# Net spin moments per atom of crystals that contain nickel

The net spin moments per atom of 9 crystals that contain nickel were calculated with r2SCAN in VASP 6.6.1 and are listed below. Before these calculations, the structures had been relaxed with PBE. Mean atomic mass: taken from the formula, not from the calculations.

| crystal | mean atomic mass (u) | net moment per atom (μB) |
|---|---|---|
| Fe8Co7Ni (P4/mmm) | 57.4 | 2.345 |
| Mn3Co2Ni (P-3m1) | 56.9 | 2.195 |
| FeCoNiPt (Pmmm) | 92.1 | 1.496 |
| CoNiPd (P3m1) | 74.7 | 1.005 |
| Ni2Pd (CdI2 type) | 74.6 | 0.623 |
| Ni3Pt (Fm-3m) | 92.8 | 0.616 |
| NiPd (C2/m) | 82.6 | 0.564 |
| CoNi2Ir3Si3 (P3m1) | 93.0 | 0.387 |
| CoNiO2 (Pmmm) | 37.4 | 0.000 |

Fe8Co7Ni has the largest net spin moment per atom in the table, 2.345 μB, and CoNiO2 the smallest, 0.000 μB. Sorting by mean atomic mass gives no clear order in the net spin moment per atom. Similar mean atomic mass, different net spin moment per atom: FeCoNiPt has 92.1 u and 1.496 μB, CoNi2Ir3Si3 has 93.0 u and 0.387 μB.